This table reports the density and band gap of 11 crystals that contain yttrium, calculated with PBE using Quantum ESPRESSO 7.5.

```
crystal	structure	density (g/cm³)	band gap (eV)
LaY	R3m	5.4	0.000
YAl2BiO6	P-3m1	5.9	1.969
Y4CdAs4S	R3m	4.1	1.072
YSc4GaN6	P2/m	4.9	0.358
YScGa4N6	Cm	5.2	2.564
BaCaYPO6	F-43m	5.2	4.349
RbYSeO	Pmm2	3.6	0.807
YSc2Al3N6	C2/m	4.3	0.862
Cs2YInBrCl5	I4mm	3.1	3.463
YScAl2N4	Pmm2	4.6	0.859
YZr2Ti	P3m1	5.6	0.000
```

Comparing the density with the band gap across the table reveals no systematic trend. Across the table, the density ranges from 3.1 g/cm³ for Cs2YInBrCl5 to 5.9 g/cm³ for YAl2BiO6.